## Calculated densities across crystals of space group Pm

Calculations with PBE in VASP supply the densities of 13 crystals of space group Pm, which the following table sets side by side. The formula alone fixes the mean atomic mass, so this column is not a computed result.

| crystal | density (g/cm³) | mean atomic mass (u) |
|---|---|---|
| AlGaB2N4 | 4.23 | 21.8 |
| ZrSi4Sn3S2O14 | 4.42 | 35.3 |
| ZrSiGe3SnN8 | 4.89 | 40.6 |
| LuYSc2O6 | 5.52 | 45.0 |
| CoNi3Si3Ge | 6.52 | 49.0 |
| TaSbO5 | 6.43 | 54.7 |
| Nb2GaCoS2 | 6.78 | 63.1 |
| TiTa2NbV2C4 | 9.13 | 65.3 |
| Ga4SbAs2P | 4.94 | 72.7 |
| Hf2Ti2CN | 9.20 | 79.8 |
| Co2PdPtGe4 | 9.80 | 88.7 |
| NiPt7Si4Ge4 | 12.02 | 114.2 |
| PdPt5SiGe2 | 14.96 | 139.5 |

No crystal here has a density above that of PdPt5SiGe2, 14.96 g/cm³, and none falls below that of AlGaB2N4, 4.23 g/cm³. Crystals with a higher density mostly have a higher mean atomic mass as well. Compare CoNi3Si3Ge with Ga4SbAs2P. The density is higher for CoNi3Si3Ge, 6.52 g/cm³ against 4.94 g/cm³, and still the mean atomic mass of CoNi3Si3Ge is lower: 49.0 u against 72.7 u. Extra space outweighs the extra mass. Each atom of Ga4SbAs2P takes up 24.4 Å³, each atom of CoNi3Si3Ge only 12.5 Å³, so Ga4SbAs2P ends up less dense despite its heavier atoms, because density is mean atomic mass over volume per atom. Among the crystals, 3 contain platinum. Their mean density is 12.26 g/cm³, against 6.21 g/cm³ for all the others.

Because PBE usually gives slightly larger volumes than measured, its densities run slightly too low. Such calculations cannot tell whether all of these crystals can be made. A few of them exist only on paper.